This table lists the densities of states near the Fermi level of 7 crystals of space group Cmmm, as calculated with WC in FLEUR. Before these calculations, all structures were relaxed with LDA. Mean atomic masses in the table follow from the formulas and are not results of the calculations.

\begin{tabular}{lrr}
\hline
crystal & DOS within 0.2 eV of the Fermi level (states/eV per atom) & mean atomic mass (u) \\
\hline
CrWSi4 & 0.108 & 58 \\
BaCu3O4 & 0.375 & 49 \\
TiTaSi2 & 0.505 & 71 \\
TiSi & 0.549 & 38 \\
TiMo & 1.069 & 72 \\
FeRh & 1.333 & 79 \\
CoRh & 1.581 & 81 \\
\hline
\end{tabular}

As a rule, a higher density of states near the Fermi level goes with a higher mean atomic mass in this table, though not in every case. TiSi and CrWSi4 go against this tendency. The density of states near the Fermi level of TiSi is higher (0.549 states/eV per atom against 0.108 states/eV per atom), but its mean atomic mass is lower (38 u against 58 u). Of the crystals in the table, 3 contain silicon. Their mean density of states near the Fermi level is 0.387 states/eV per atom, while the remaining ones average 1.089 states/eV per atom.